The table below lists the band gap and formation energy of 9 crystals of space group I4/mmm that contain lead, all of which I calculated with PBE in SIESTA.

| crystal | band gap (eV) | formation energy (eV/atom) |
|---|---|---|
| Ti2Pb3O7 | 1.570 | -2.1532 |
| RuPb2O4 | 0.000 | -0.9766 |
| Hf2Pb3O7 | 2.108 | -2.3068 |
| Pb5Te4S | 0.543 | -0.4415 |
| Zr2Pb3O7 | 2.102 | -2.2554 |
| Li2Ta2PbO7 | 2.161 | -2.4811 |
| LuPb2 | 0.000 | -0.1155 |
| V2Pb3O7 | 0.000 | -1.7949 |
| Ti2CdPb | 0.000 | 0.0486 |

Of the crystals listed, Ti2CdPb has the highest formation energy, 0.0486 eV/atom, and Li2Ta2PbO7 the lowest, -2.4811 eV/atom. Where one crystal has a higher formation energy than another, its band gap is usually smaller. The tendency does not hold for Pb5Te4S and V2Pb3O7: with -0.4415 eV/atom the formation energy of Pb5Te4S is higher than the -1.7949 eV/atom of V2Pb3O7, while the band gap of Pb5Te4S, 0.543 eV, is larger than that of V2Pb3O7, 0.000 eV. In the series Ti2Pb3O7 -2.1532 eV/atom, Zr2Pb3O7 -2.2554 eV/atom, Hf2Pb3O7 -2.3068 eV/atom a single element is replaced by the next one down its group each time, and each replacement lowers the formation energy.